## Results for crystals that contain bromine: band gap and volume per atom

For 6 crystals that contain bromine, the band gap and volume per atom were calculated with revPBE, using SIESTA 5.4.2. The values are collected below.

| crystal | band gap (eV) | volume per atom (Å³) |
|---|---|---|
| CoNiPBr (P3m1) | 0.000 | 18.7 |
| LiCrAsBr (P3m1) | 0.469 | 20.5 |
| CdBiS2Br (C2/m) | 1.725 | 27.3 |
| Na2YAuBr6 (Fm-3m) | 1.876 | 35.4 |
| NaBr (CsCl type) | 3.121 | 27.4 |
| NaBr (P6_3/mmc) | 4.247 | 35.4 |

The band gap ranges from 0.000 eV for CoNiPBr up to 4.247 eV for NaBr (P6_3/mmc). Crystals with a larger band gap mostly have a larger volume per atom as well, though not in every case. This does not hold for NaBr (CsCl type) against Na2YAuBr6. With 3.121 eV its band gap is larger than the 1.876 eV of Na2YAuBr6, but its volume per atom is smaller: 27.4 Å³ compared with 35.4 Å³. Taking only the 3 crystals that contain sodium, the mean band gap comes to 3.081 eV, against 0.731 eV for the remaining ones.